## Table of work function and density of states near the Fermi level for films that contain selenium

Each row is one of 7 films that contain selenium. The columns give the work function and density of states near the Fermi level. These were calculated in the unnamed code with r2SCAN. The geometries used here were relaxed with another method, PBEsol.

```
crystal         crystal structure                     film  work function (eV)  DOS within 0.2 eV of the Fermi level (states/eV per atom)
SnTeSe(11-20)                P3m1                    8.3 Å                4.92                                                        0.4
PdSe2(110)                   Pa-3                    6.7 Å                5.06                                                        0.6
Co3TeSe3(001)                   –  11 Å, Te at the surface                4.71                                                        0.8
Hf2V2SeO7(010)                  –  13 Å, Se at the surface                5.50                                                        0.3
V2SeO3(100)                     –   9 Å, Se at the surface                5.42                                                        0.3
Pt2TeSe2S(010)                 Cm                    5.7 Å                5.34                                                        0.4
ZrVSe4(010)                    Pc                   12.6 Å                5.54                                                        0.4
```

The work function ranges from 4.71 eV for Co3TeSe3(001) to 5.54 eV for ZrVSe4(010). The density of states near the Fermi level and the work function tend to move in opposite directions. A higher density of states near the Fermi level mostly goes with a smaller work function. Compare ZrVSe4(010) and V2SeO3(100). ZrVSe4(010) has a higher density of states near the Fermi level, 0.4 states/eV per atom against 0.3 states/eV per atom. Yet its work function is larger, 5.54 eV against 5.42 eV. Split the table into the 3 crystals that contain vanadium and the rest. The mean work function is 5.49 eV for the first group and 5.01 eV for the second.